This table holds the mean nearest-neighbour distance and transverse speed of sound for 9 crystals that contain lanthanum. None of it is measured: the numbers were computed with PBE, using VASP 6.6.1.

```
crystal            structure  mean nearest-neighbour distance (Å)  transverse speed of sound (km/s)
LaB6                   Pm-3m                               1.8584                              5.24
LiLaTi2O6             P4/mmm                               2.0908                              4.23
KLaZr2O6               Fm-3m                               2.2542                              4.04
LaLuGa2O6             P4/mmm                               2.0858                              3.35
LaZnPO                P4/nmm                               2.4363                              2.64
LaTlO3      cubic perovskite                               2.3325                              2.12
NaLaSbI               P4/mmm                               3.2420                              1.95
Cs2LiLaCl6             Fm-3m                               2.8932                              1.55
Li2LaCd              Heusler                               3.1206                              1.36
```

If you sort by mean nearest-neighbour distance, you will see the transverse speed of sound fall as the mean nearest-neighbour distance rises for most of the crystals, though not for every one. For LiLaTi2O6 and LaLuGa2O6 the rule breaks down. The mean nearest-neighbour distance is 2.0908 Å for LiLaTi2O6 and 2.0858 Å for LaLuGa2O6, while the transverse speed of sound is 4.23 km/s for LiLaTi2O6 and 3.35 km/s for LaLuGa2O6, so the transverse speed of sound of LiLaTi2O6 is higher. Of all the entries, NaLaSbI has the largest mean nearest-neighbour distance, at 3.2420 Å, and LaB6 has the smallest, at 1.8584 Å.